Debye temperature and volume per atom of crystals of space group Cc

For 16 crystals of space group Cc, we calculated the Debye temperature and volume per atom with PET-OMAD-S in UPET, and the results are gathered in the table below.

```
crystal,elastic Debye temperature (K),volume per atom (Å³)
SiGeSnN4,530.2,11.926
NbVO5,522.2,11.178
Ga2BP3,514.1,16.709
Al2S3,399.9,21.219
Ga2S3,311.0,21.328
TiAlWSn3,292.5,20.059
CuGe2As3,284.6,21.817
AlInS3,259.8,23.752
ZnSnSbP,252.5,26.148
Zn4Te3S,238.9,25.639
In2CdSnAs3P,236.5,27.390
SiSe2,207.0,26.790
In2S3,192.8,25.476
Zn3CdHgTe5,182.1,30.404
Sr2Hf2Pb2As,176.1,27.520
CdAg2SnTe3S,160.9,30.329
```

There is a general tendency for the Debye temperature to be lower in crystals whose volume per atom is larger. Not every pair follows this. Although ZnSnSbP has a larger volume per atom than In2S3 (26.148 Å³ against 25.476 Å³), its Debye temperature is higher (252.5 K against 192.8 K).